**Table of isotopically pure lattice thermal conductivity at 300 K, Young's modulus and Poisson's ratio for crystals of two elements**

This page collects calculated isotopically pure lattice thermal conductivity at 300 K, Young's modulus and Poisson's ratio for 19 crystals of two elements. The calculations were carried out in UPET at the PET-MAD-S 1.6 level.

```
crystal,structure,"lattice thermal conductivity at 300 K, single isotopes (W/(m K))",Young's modulus (GPa),Poisson's ratio
RuP2,Pnnm,24.6,281.52,0.15
FeAs2,Pnnm,36.9,276.43,0.16
SiC,P3m1,453.0,387.11,0.18
RuAs2,Pnnm,35.5,275.03,0.18
FeSe2,Pnnm,32.5,216.28,0.19
SiO2,rutile,76.1,529.59,0.19
MgSe,rock salt,11.0,113.50,0.21
AlN,zinc blende,298.8,323.01,0.22
CaTe,rock salt,8.9,65.25,0.23
FeSi,P2_13,17.4,332.92,0.24
Si11Sn,P3m1,54.1,123.99,0.25
SnO2,rutile,45.5,254.12,0.29
AuP2,P2_1/c,3.3,95.46,0.31
ZnS,wurtzite,45.2,86.66,0.31
RuSi,P2_13,8.9,183.30,0.31
SrCl2,fluorite,2.7,39.65,0.33
ZrO2,P4_2/nmc,4.9,182.98,0.33
TiO2,I4_1/amd,8.6,143.27,0.37
Cu2O,Pn-3m,4.5,27.42,0.46
```

The isotopically pure lattice thermal conductivity at 300 K of SiC, 453.0 W/(m K), is the highest value in the table. At the other end, 2.7 W/(m K) is obtained for SrCl2. In general, the Young's modulus is higher where the isotopically pure lattice thermal conductivity at 300 K is higher. Si11Sn and FeSi go against this. Although the isotopically pure lattice thermal conductivity at 300 K of Si11Sn (54.1 W/(m K)) is higher than that of FeSi (17.4 W/(m K)), a lower Young's modulus is obtained for Si11Sn: 123.99 GPa against 332.92 GPa.